**The bulk moduli of crystals of two elements**

Using the unnamed code and LDA, we calculated the bulk moduli for 11 crystals of two elements, and the table shows the results. The mean atomic mass is not a calculated result. It follows directly from each crystal's formula.

```
crystal,structure,mean atomic mass (u),bulk modulus (GPa)
K2Te,antifluorite,69,17
SiO2,I-42d,20,20
MgTe,P6_3/mmc,76,53
HoAu2,I4/mmm,186,114
PtSn2,Fm-3m,144,114
TiO2,I4_1/amd,27,191
PtAu,R-3m,196,249
Nb2N,P-3m1,67,259
Co3Si,P6_3/mmc,51,293
RuO2,rutile,44,301
TaRu3,Pm-3m,121,322
```

Whatever the bulk modulus, the mean atomic mass seems to go its own way in this table. No crystal in the table exceeds the bulk modulus of TaRu3, at 322 GPa, and none falls below that of K2Te, at 17 GPa.